Here are 11 films with (101) faces with their surface energy, minimum direct gap and mean nearest-neighbour distance. Every value comes from an HSE06 calculation in the unnamed code.

| crystal | crystal structure | film | surface energy (J/m²) | minimum direct gap (eV) | mean nearest-neighbour distance (Å) |
|---|---|---|---|---|---|
| BeO(101) | P4_2/mnm | 9.3 Å | 1.7 | 7.16 | 1.559 |
| CaWO4(101) | I4_1/a | 14.2 Å | 0.6 | 5.92 | 1.875 |
| LaNbO4(101) | I4_1/a | 14.6 Å | 0.9 | 5.41 | 1.942 |
| HfGeO4(101) | I4_1/a | 4.4 Å | 1.1 | 5.31 | 1.788 |
| GeO2(101) | P4_12_12 | 12.3 Å | 0.8 | 5.12 | 1.755 |
| YVO4(101) | I4_1/a | 13.7 Å | 0.9 | 4.70 | 1.793 |
| Sr3Al2O6(101) | I4/mmm | 7.4 Å | 0.9 | 4.42 | 2.012 |
| Ba3Lu2O6(101) | I4/mmm | 12.6 Å | 0.6 | 3.90 | 2.248 |
| SrAlGaS4(101) | P4/nbm | 9.2 Å | 0.7 | 3.58 | 2.311 |
| SrAlGaSe4(101) | P4/nbm | 4.8 Å | 0.3 | 3.52 | 2.486 |
| SrB2C2(101) | I4/mcm | 8.9 Å | 1.3 | 1.09 | 1.732 |

- Looking at mean nearest-neighbour distance, the range runs from 1.559 Å for BeO(101) up to 2.486 Å for SrAlGaSe4(101).
- A higher surface energy usually comes with a smaller mean nearest-neighbour distance here, with some exceptions.
- Compare LaNbO4(101) and GeO2(101). The surface energy of LaNbO4(101) is higher (0.9 J/m² against 0.8 J/m²), but its mean nearest-neighbour distance is larger (1.942 Å against 1.755 Å).